Density, formation energy and mean nearest-neighbour distance of crystals that contain iodine

This table holds the density, formation energy and mean nearest-neighbour distance of 15 crystals that contain iodine. The numbers come from PET-OMat-S calculations run in UPET. The mean atomic mass is not a calculated result. It follows from the formula.

| crystal | structure | mean atomic mass (u) | density (g/cm³) | formation energy (eV/atom) | mean nearest-neighbour distance (Å) |
|---|---|---|---|---|---|
| Nb2Se8I | I422 | 85.9 | 4.975 | -0.56 | 2.54 |
| Mn2PI | P-6m2 | 66.9 | 5.761 | -0.07 | 2.58 |
| Li2IBr | R3m | 55.2 | 3.117 | -1.50 | 2.60 |
| CuAuI2 | P3m1 | 128.6 | 6.847 | -0.13 | 2.66 |
| K2Cd2I3Cl3 | P-4m2 | 79.0 | 3.356 | -1.27 | 2.94 |
| Cs2PdI6 | I4/mmm | 126.0 | 4.688 | -0.93 | 3.01 |
| Ca2I3Br | C2/m | 90.1 | 3.678 | -1.84 | 3.04 |
| CsGeI3 | P4/mbm | 117.2 | 4.489 | -0.95 | 3.22 |
| K2LiSbI6 | Fm-3m | 96.8 | 3.747 | -1.04 | 3.23 |
| NaI | rock salt | 74.9 | 3.562 | -1.38 | 3.27 |
| In2Tl2IBr2Cl | P4mm | 120.1 | 5.649 | -0.83 | 3.27 |
| K3LuI6 | Fm-3m | 105.4 | 3.471 | -1.49 | 3.30 |
| CsSnI3 | P4/mbm | 126.5 | 4.299 | -1.08 | 3.34 |
| LaI | NiAs type | 132.9 | 6.638 | -1.18 | 3.34 |
| Cs4SnPb3I12 | Pm | 139.7 | 4.815 | -1.16 | 3.35 |

The formation energy is highest for Mn2PI (-0.07 eV/atom) and lowest for Ca2I3Br (-1.84 eV/atom). Crystals with a higher formation energy tend to have a higher density as well. Take Cs2PdI6 and LaI. The formation energy of Cs2PdI6 is higher (-0.93 eV/atom vs. -1.18 eV/atom), but its density is lower (4.688 g/cm³ vs. 6.638 g/cm³). This goes against the trend. The mean formation energy is -1.39 eV/atom for the 3 crystals that contain bromine. It is -0.94 eV/atom for the remaining crystals. Some of these crystals are known only on paper. These calculations do not tell us which ones can be made.